This table covers 7 crystals of three elements. It gives their band gaps, calculated with TASK. The program was GPAW. The geometries come from an earlier relaxation with PBEsol. Unlike the other columns, the mean atomic mass follows from the formula.

```
crystal     structure  band gap (eV)  mean atomic mass (u)
LiZnN    half-Heusler            1.5                  28.8
SrTiO3           P4mm            2.7                  36.7
AlIn2N3          P3m1            1.2                  49.8
Zn2SeS            R3m            3.1                  60.4
GaInAs2         P-4m2            0.9                  83.6
ZrNiSn   half-Heusler            0.7                  89.5
HgCdTe2          P3m1            0.7                 142.1
```

The mean atomic mass and the band gap tend to move in opposite directions. A higher mean atomic mass usually comes with a smaller band gap. Not every pair fits. For Zn2SeS the mean atomic mass is 60.4 u and the band gap is 3.1 eV. For LiZnN they are 28.8 u and 1.5 eV. The band gap of Zn2SeS is larger, although its mean atomic mass is higher.